Computed defect formation energy and density of states near the Fermi level of point defects in crystals that contain titanium

For 18 point defects in crystals that contain titanium, the table gives defect formation energy and density of states near the Fermi level. The values come from PBE calculations run in CP2K.

| crystal | crystal structure | defect | defect formation energy (eV) | DOS within 0.4 eV of the Fermi level (states/eV per atom) |
|---|---|---|---|---|
| TiCo2 | cubic Laves | Ti vacancy, cell of 23 atoms | 2.15 | 1.487 |
| Ti4Al7Pt | Pmmm | Al vacancy (site 2 of 5), cell of 23 atoms | 2.09 | 0.656 |
| TiNiCu | I4mm | Cu vacancy, cell of 26 atoms | 1.32 | 0.562 |
| Ti2TaAl8Ru | Amm2 | Ta-on-Ti antisite (site 2 of 2), cell of 36 atoms | 0.64 | 0.500 |
| TiNbN2 | P-6m2 | Nb-on-Ti antisite, cell of 36 atoms | 1.14 | 0.424 |
| HfTi2N3 | P-3m1 | N vacancy (next to 3 Hf and 3 Ti), cell of 23 atoms | 3.10 | 0.419 |
| HfTi3CN3 | P4/mmm | C vacancy, cell of 31 atoms | 1.00 | 0.415 |
| Ti2CoNiSi8 | Cmmm | Ti vacancy, cell of 23 atoms | 3.97 | 0.410 |
| ZrTiNbN3 | I4mm | N vacancy (next to 4 Nb, 1 Ti and 1 Zr), −1% biaxial strain in the (001) plane, cell of 29 atoms | 1.79 | 0.394 |
| HfTi6N7 | C2/m | Hf-on-Ti antisite (site 2 of 3), cell of 28 atoms | -0.16 | 0.394 |
| TiNbCN | P4/mmm | Ti-on-Nb antisite, cell of 32 atoms | -1.11 | 0.393 |
| TiNbSi4 | Amm2 | Ti-on-Nb antisite, cell of 30 atoms | -0.50 | 0.390 |
| Ti3MoSi8 | Imm2 | Ti vacancy (site 2 of 2), cell of 35 atoms | 2.17 | 0.386 |
| ZrTiSi4 | F222 | C interstitial, cell of 37 atoms | 1.81 | 0.315 |
| Hf2TiC3 | P-3m1 | Hf vacancy, cell of 23 atoms | 9.49 | 0.292 |
| Hf2Ti3NbC6 | C2/m | C vacancy (next to 2 Hf, 1 Nb and 3 Ti), cell of 23 atoms | 1.12 | 0.261 |
| Hf7TiC4N4 | Pmm2 | C vacancy (next to 4 Hf and 2 Ti), cell of 31 atoms | 2.01 | 0.257 |
| Ba2TiTaO6 | P4/mmm | Ba vacancy, cell of 29 atoms | 3.16 | 0.144 |

The highest density of states near the Fermi level in the table belongs to the Ti vacancy in TiCo2, at 1.487 states/eV per atom, and the lowest to the Ba vacancy in Ba2TiTaO6, at 0.144 states/eV per atom. Defect formation energy does not follow density of states near the Fermi level in any clear way here.

The energies assume neutral defects and atoms exchanged with the pure elements.